# The effective hole mass and band gap of crystals that contain zinc

Using SIESTA 5.4.2 with PBEsol, the effective hole mass and band gap were calculated for each of 13 crystals that contain zinc, and the table records the results.

| crystal | hole mass (mₑ) | band gap (eV) |
|---|---|---|
| Mg3ZnO4 (Imm2) | 1.87 | 2.39 |
| BaZn3Pb2O6 (C2) | 1.53 | 2.16 |
| ZnAg6Cl8 (Fm-3m) | 0.67 | 1.19 |
| Mg2Zn5CdO8 (P1) | 0.66 | 1.12 |
| Zn2AlCuS4 (I-42m) | 0.57 | 1.92 |
| MgZn5O6 (C222) | 0.55 | 1.16 |
| ZnHgSiSe2S2 (C2) | 0.38 | 1.18 |
| Zn4PTe2Br (Pmm2) | 0.36 | 0.83 |
| MgZnTe2 (R3m) | 0.27 | 1.43 |
| KZnP (P-6m2) | 0.25 | 1.00 |
| Zn3Te2Se (Imm2) | 0.20 | 1.23 |
| Zn5Te4S (R3m) | 0.20 | 0.57 |
| Li4Zn4SbP3 (P-43m) | 0.16 | 0.37 |

- The band gap was largest for Mg3ZnO4 and smallest for Li4Zn4SbP3, with values of 2.39 eV and 0.37 eV.
- Crystals with a larger band gap mostly had a larger effective hole mass as well, though the tendency was not strict.
- This did not hold for MgZnTe2 and Mg2Zn5CdO8. Although the band gap was larger for MgZnTe2 (1.43 eV) than for Mg2Zn5CdO8 (1.12 eV), the effective hole mass of MgZnTe2 (0.27 mₑ) was smaller than that of Mg2Zn5CdO8 (0.66 mₑ).